# Calculated maximum gap near the Fermi level, change in volume per atom and maximum atomic spin moment for point defects in crystals that contain hafnium

We run PBEsol calculations in the unnamed code on 9 point defects in crystals that contain hafnium and collect their maximum gap near the Fermi level, change in volume per atom and maximum atomic spin moment in the table below.

| crystal | crystal structure | defect | max. gap near the Fermi level (eV) | change in volume (%) | max. spin moment of an atom (μB) |
|---|---|---|---|---|---|
| HfSn3O8 | C222 | V-doped, cell of 48 atoms | 2.2 | -1.4 | 0.728 |
| ZrHfSi2O8 | Cm | 12.5% V | 2.0 | 1.3 | 0.662 |
| HfTiO4 | I-4m2 | V-doped, cell of 30 atoms | 1.7 | -0.6 | 0.679 |
| La2MgHfO6 | P2_1/c | N-doped, cell of 40 atoms | 3.4 | 0.4 | 0.615 |
| HfO2 | P4_2/nmc | 12.5% Co | 2.3 | -1.6 | 3.036 |
| ZrHf3O8 | Pmm2 | In-doped, cell of 24 atoms | 4.0 | 1.4 | 0.125 |
| HfTi3O8 | Cm | 12.5% N | 0.8 | 1.5 | 0.506 |
| Hf2TiVO8 | Pm | Cl-doped, cell of 24 atoms | 2.6 | -1.2 | 1.160 |
| MgHfTiO5 | Amm2 | In-doped, cell of 48 atoms | 2.9 | 0.4 | 0.376 |

When the maximum atomic spin moment goes up, the change in volume per atom mostly goes down. One exception shows up with ZrHfSi2O8 with 12.5% V and In-doped MgHfTiO5: ZrHfSi2O8 with 12.5% V has the larger maximum atomic spin moment (0.662 μB against 0.376 μB), and still its change in volume per atom is larger, 1.3 % against 0.4 %. Of all these crystals, HfO2 with 12.5% Co shows the smallest change in volume per atom at -1.6 %, while HfTi3O8 with 12.5% N reaches 1.5 %, the largest change in volume per atom here.